A comparison of density, mean nearest-neighbour distance and band gap across crystals of space group R-3m that contain sulfur

This table collects calculated density, mean nearest-neighbour distance and band gap for 19 crystals of space group R-3m that contain sulfur. The calculations were carried out in GPAW with r2SCAN. It should be said that the mean atomic mass is taken from the formula and is not an output of the calculations.

| crystal | density (g/cm³) | mean atomic mass (u) | mean nearest-neighbour distance (Å) | band gap (eV) |
|---|---|---|---|---|
| Ni3Pb2S2 | 8.76 | 93.51 | 2.349 | 0.000 |
| Rh3Pb2S2 | 9.76 | 112.46 | 2.480 | 0.000 |
| Hf3SnS8 | 5.39 | 75.89 | 2.558 | 0.334 |
| HfSn3S8 | 4.64 | 65.92 | 2.570 | 1.058 |
| LiScS2 | 2.68 | 29.00 | 2.601 | 1.900 |
| KCrS2 | 3.16 | 38.80 | 2.617 | 1.826 |
| MgCdS2 | 4.39 | 50.21 | 2.647 | 1.953 |
| Ga2TeS | 5.83 | 74.78 | 2.730 | 0.000 |
| TlAsS2 | 6.24 | 85.86 | 2.738 | 0.376 |
| NaLuS2 | 5.03 | 65.52 | 2.740 | 2.696 |
| LiBiS2 | 5.38 | 70.01 | 2.765 | 1.740 |
| Cd2SeS | 6.47 | 83.96 | 2.766 | 0.221 |
| AgBiS2 | 7.09 | 95.24 | 2.803 | 0.749 |
| Cd2TeS | 6.65 | 96.12 | 2.838 | 0.000 |
| Hg2TeS | 9.41 | 140.21 | 2.869 | 0.000 |
| In2TeS | 6.22 | 97.32 | 2.917 | 0.000 |
| Pb2SeS | 7.81 | 131.36 | 3.015 | 0.617 |
| CsLaS2 | 4.24 | 83.98 | 3.084 | 2.832 |
| Rb4TeS | 3.06 | 83.59 | 3.432 | 2.163 |

On the whole, crystals with a higher density have a smaller band gap, although the pattern is not perfect. Pb2SeS and Ga2TeS are a case where the tendency fails, since Pb2SeS has the higher density (7.81 g/cm³ compared with 5.83 g/cm³) but a band gap that is larger (0.617 eV compared with 0.000 eV).

Another case that does not fit is NaLuS2 against KCrS2. Although NaLuS2 has the higher density, at 5.03 g/cm³ rather than 3.16 g/cm³, its band gap of 2.696 eV is larger than the 1.826 eV calculated for KCrS2. Although the density of Hf3SnS8 (5.39 g/cm³) is very close to that of LiBiS2 (5.38 g/cm³), the band gap is quite different: 0.334 eV against 1.740 eV. Taking the 3 crystals that contain lead on their own gives a mean band gap of 0.206 eV, while the rest of the table averages 1.115 eV.